### Table of effective electron mass and band gap for single layers

Calculated values (r2SCAN+D4, the unnamed code) of the effective electron mass and band gap for 7 single layers follow.

| crystal | electron mass (mₑ) | band gap (eV) |
|---|---|---|
| InS | 0.4 | 2.369 |
| In2SeS | 0.2 | 2.114 |
| Cu2SO4 | 0.9 | 2.414 |
| AlCl3 | 1.3 | 6.313 |
| Bi2Te3 | 0.1 | 1.154 |
| Sb2Te3 | 0.1 | 0.933 |
| GaInS2 | 0.2 | 2.411 |

The tendency is clear but not strict: a larger effective electron mass usually means a larger band gap. An exception: InS, with effective electron mass 0.4 mₑ, has a band gap of 2.369 eV, while GaInS2, with effective electron mass 0.2 mₑ, has 2.411 eV. So InS has the larger effective electron mass, but its band gap is smaller.